### Mean nearest-neighbour distances of crystals that contain lithium

We calculate the mean nearest-neighbour distances of 12 crystals that contain lithium. We use PBE and run the calculations in SIESTA 5.4.2. The table below shows the results. No calculation gives the mean atomic mass. We take it from the formula.

| crystal | mean atomic mass (u) | mean nearest-neighbour distance (Å) |
|---|---|---|
| Na3LiF4 (Pm-3m) | 19.0 | 2.30 |
| Li2MoO4 (spinel) | 24.8 | 1.90 |
| LiRuF6 (R-3) | 27.7 | 1.92 |
| NaLiNbO2 (Cm) | 31.0 | 2.13 |
| Li2TiCu2S4 (I-42m) | 35.2 | 2.34 |
| Li2Sn2O5 (Ccc2) | 36.8 | 1.98 |
| NaLiTa2O6 (Cmmm) | 48.8 | 2.08 |
| LiHf2GaO6 (P4/mmm) | 53.0 | 2.21 |
| LiAg (R-3m) | 57.4 | 2.77 |
| LiAg (WC type) | 57.4 | 2.78 |
| Li4HgRh2Pb (R3m) | 80.2 | 2.69 |
| LiHg (CsCl type) | 103.8 | 2.82 |

- The mean nearest-neighbour distance ranges from 1.90 Å for Li2MoO4 to 2.82 Å for LiHg.
- The mean nearest-neighbour distance and the mean atomic mass tend to rise together. A larger mean nearest-neighbour distance usually goes with a higher mean atomic mass.
- An exception is Na3LiF4 against Li2Sn2O5: Na3LiF4 has the larger mean nearest-neighbour distance of the two (2.30 Å against 1.98 Å), yet its mean atomic mass of 19.0 u is lower than that of Li2Sn2O5 (36.8 u).

Not every crystal here is known to be makeable. These calculations do not settle that, and some crystals exist only on paper.